### Crystals that contain lead: effective electron mass and volume per atom

The table lists the effective electron mass and volume per atom of 13 crystals that contain lead, all calculated with TPSS in VASP.

```json
[
  {"crystal": "ZrAl2PbO6", "structure": "R32", "electron mass (mₑ)": 1.32, "volume per atom (Å³)": 10.49},
  {"crystal": "MgPb2TeO6", "structure": "Fm-3m", "electron mass (mₑ)": 0.47, "volume per atom (Å³)": 12.73},
  {"crystal": "Sc2ZrPbO6", "structure": "R32", "electron mass (mₑ)": 0.74, "volume per atom (Å³)": 12.91},
  {"crystal": "Ca2TiPbO6", "structure": "P4/mmm", "electron mass (mₑ)": 0.22, "volume per atom (Å³)": 13.51},
  {"crystal": "SnPbO3", "structure": "cubic perovskite", "electron mass (mₑ)": 0.24, "volume per atom (Å³)": 13.64},
  {"crystal": "HfPbO3", "structure": "cubic perovskite", "electron mass (mₑ)": 0.26, "volume per atom (Å³)": 14.06},
  {"crystal": "Ca2ZrPbO6", "structure": "P4/mmm", "electron mass (mₑ)": 0.23, "volume per atom (Å³)": 14.62},
  {"crystal": "PbSO3", "structure": "P2_1/m", "electron mass (mₑ)": 0.64, "volume per atom (Å³)": 14.68},
  {"crystal": "Cs2PbO3", "structure": "Cmc2_1", "electron mass (mₑ)": 0.50, "volume per atom (Å³)": 23.35},
  {"crystal": "Ag2GePbTe4", "structure": "Ama2", "electron mass (mₑ)": 0.38, "volume per atom (Å³)": 31.24},
  {"crystal": "CaPbTe2", "structure": "P4/mmm", "electron mass (mₑ)": 0.14, "volume per atom (Å³)": 33.97},
  {"crystal": "Pb2SeS", "structure": "P3m1", "electron mass (mₑ)": 0.30, "volume per atom (Å³)": 34.67},
  {"crystal": "BaPbAsBr", "structure": "Pmm2", "electron mass (mₑ)": 0.68, "volume per atom (Å³)": 48.16}
]
```

The volume per atom varies from crystal to crystal without any evident link to the effective electron mass. A mean volume per atom of 14.44 Å³ characterizes the 9 crystals that contain oxygen, while the remaining crystals average 37.01 Å³. ZrAl2PbO6 has the smallest volume per atom of the set and BaPbAsBr the largest, with 10.49 Å³ and 48.16 Å³.